This step of the workflow collects the volume per atom, product of resistivity and mean free path and Drude plasma energy of 13 crystals with the Heusler structure, each calculated with PBE using VASP.

```
crystal  volume per atom (Å³)  resistivity × mean free path (×10⁻¹⁶ Ω m²)  Drude plasma energy (eV)
BaSrCd2                36.308                                        18.8                      3.86
MnRh2Sn                15.579                                        13.8                      4.46
MnInNi2                13.922                                         7.9                      6.08
Al2CoRu                12.636                                        10.3                      5.59
AlFeCo2                11.554                                        13.2                      5.27
Al2NiRu                12.820                                        12.9                      4.84
SrCaCd2                31.081                                        13.2                      5.04
CoAg2Ru                15.439                                         7.8                      5.16
Cd2AgRh                17.929                                         9.8                      6.33
LiZnPd2                13.871                                        14.0                      6.11
Al2NiW                 13.942                                         7.4                      5.56
LiPd2Sb                16.145                                         9.2                      6.51
Al2NiMo                13.746                                         7.1                      5.53
```

For these crystals, the product of resistivity and mean free path does not follow the volume per atom in any clear way.